Density of states near the Fermi level and maximum atomic spin moment for films with (111) faces: calculated values

We computed density of states near the Fermi level and maximum atomic spin moment with WC in FLEUR for 8 films with (111) faces, and the table gives the results. Before these calculations, the crystal structures were relaxed with a different method, PBEsol.

```
crystal        crystal structure                    film  DOS within 0.2 eV of the Fermi level (states/eV per atom)  max. spin moment of an atom (μB)
GaNi3(111)            Cu3Au type                   4.1 Å                                                        1.2                              0.41
Ni(111)                      fcc                   8.0 Å                                                        1.7                              0.69
Mo3Se2O4(111)                  –  8 Å, Se at the surface                                                        0.5                              1.24
FeCo(111)                      –  8 Å, Co at the surface                                                        1.6                              1.48
Co(111)                      fcc                   6.0 Å                                                        1.3                              1.73
Fe3Ge(111)            Cu3Au type                   8.3 Å                                                        0.7                              2.29
Fe(111)                      bcc                   5.6 Å                                                        1.5                              2.62
Fe3Pt(111)            Cu3Au type                   8.5 Å                                                        1.2                              2.79
```

There is no obvious pattern linking the density of states near the Fermi level to the maximum atomic spin moment in these results. For the density of states near the Fermi level, the extremes are Ni(111) (1.7 states/eV per atom) and Mo3Se2O4(111) (0.5 states/eV per atom).